Computed minimum direct gaps for crystals of four elements

Calculated values of minimum direct gaps for 13 crystals of four elements are collected in the table. The calculations used PBE0 in VASP. The crystal structures were relaxed beforehand with another method, PBEsol. The mean atomic mass needs no calculation of the crystal, since the formula fixes it.

| crystal | minimum direct gap (eV) | mean atomic mass (u) |
|---|---|---|
| ScAlGaN3 (Cm) | 4.88 | 31 |
| Sc2AlInO6 (P-6m2) | 5.09 | 33 |
| SrHfAl2O6 (R32) | 6.13 | 42 |
| MgAl2Se2S2 (I4_1md) | 3.35 | 43 |
| Li2BiSbO6 (R3) | 3.20 | 44 |
| La2YAlO6 (P3m1) | 5.20 | 49 |
| Sr2HfTiO6 (P4mm) | 4.97 | 50 |
| Ca6As2Br3Cl3 (P4mm) | 3.26 | 53 |
| GaTlCu2S4 (I-4) | 1.56 | 66 |
| Al2Ga4SbAs5 (P3m1) | 1.23 | 69 |
| CuSbSeO (R3m) | 2.56 | 70 |
| GaIn5As2N4 (P31m) | 0.57 | 71 |
| Al3In2SbAs4 (R3m) | 1.84 | 73 |

With 6.13 eV, SrHfAl2O6 has the largest minimum direct gap in the table, while GaIn5As2N4 has the smallest, 0.57 eV. As a rule, a larger minimum direct gap goes with a lower mean atomic mass in this table. La2YAlO6 runs against this: its minimum direct gap is larger than that of ScAlGaN3 (5.20 eV against 4.88 eV), yet its mean atomic mass, 49 u, is higher than the 31 u of ScAlGaN3. For the 4 crystals that contain arsenic, the mean minimum direct gap comes to 1.72 eV. The other crystals give a mean of 4.10 eV.